Below are the formation energy and lattice parameter a of 16 crystals of the WC type. They come from PET-MAD-S 1.6 calculations in UPET.

| crystal | formation energy (eV/atom) | a (Å) |
|---|---|---|
| CuRu | 0.2893 | 2.61 |
| CuPt | −0.1596 | 2.71 |
| VN | −1.3933 | 2.73 |
| AlCu | −0.1302 | 2.76 |
| VC | −0.3584 | 2.78 |
| MgRu | 0.1900 | 2.81 |
| AgAu | −0.0307 | 2.90 |
| WC | −0.2225 | 2.92 |
| TaN | −1.3433 | 2.94 |
| NbN | −1.3673 | 2.96 |
| CdAg | −0.0567 | 3.03 |
| NbC | −0.3425 | 3.08 |
| ZrHf | −0.0047 | 3.22 |
| ZrC | −0.2767 | 3.27 |
| LiPb | −0.2709 | 3.42 |
| CdPb | 0.0855 | 3.45 |

- CuRu has the highest formation energy, 0.2893 eV/atom. VN has the lowest formation energy, −1.3933 eV/atom.
- Lattice parameter a and formation energy vary without a clear pattern across the table.
- In the series VN −1.3933 eV/atom, NbN −1.3673 eV/atom, TaN −1.3433 eV/atom, one element moves down its group. The formation energy rises at each step.